### Calculated electron affinity, ionisation energy and minimum direct gap of films that contain selenium

For 8 films that contain selenium, the table gives the electron affinity, ionisation energy and minimum direct gap as obtained from PW91 calculations carried out with VASP 6.6.1. These calculations start from structures relaxed with PBE, not with the method used for the properties themselves.

| crystal | crystal structure | film | electron affinity (eV) | ionisation energy (eV) | minimum direct gap (eV) |
|---|---|---|---|---|---|
| ScSnSe2I(100) | I-4m2 | 9.0 Å | 4.32 | 5.71 | 1.4 |
| Sn5Se3S2(11-20) | R-3m | 8.4 Å | 3.79 | 4.68 | 1.0 |
| BiSbSe3(100) | Pnma | 5.8 Å | 4.53 | 5.45 | 1.2 |
| Pb3TeSe2(010) | C2/m | 20.2 Å | 4.31 | 4.70 | 0.5 |
| GaAgSe2(110) | I-42d | 8.6 Å | 4.44 | 5.73 | 1.3 |
| Pb4SeS3(10-10) | R-3m | 6.2 Å | 4.35 | 4.65 | 0.3 |
| Cs2Se3(100) | Cmc2_1 | 12.2 Å | 3.56 | 4.47 | 0.9 |
| Pb5Te2Se3(100) | C2/m | 6.5 Å | 4.25 | 4.61 | 0.6 |

The highest ionisation energy in the table belongs to GaAgSe2(110) (5.73 eV), the lowest to Cs2Se3(100) (4.47 eV). Crystals with a higher ionisation energy tend to have a larger electron affinity as well, although the trend is not without exceptions. Pb3TeSe2(010) and Pb4SeS3(10-10) show that the rule can fail. The ionisation energy is higher for Pb3TeSe2(010) (4.70 eV) than for Pb4SeS3(10-10) (4.65 eV), whereas the electron affinity is smaller for Pb3TeSe2(010) (4.31 eV) than for Pb4SeS3(10-10) (4.35 eV). Taking the 3 crystals that contain lead as one group and the rest as another, the mean ionisation energy comes to 4.65 eV and 5.21 eV.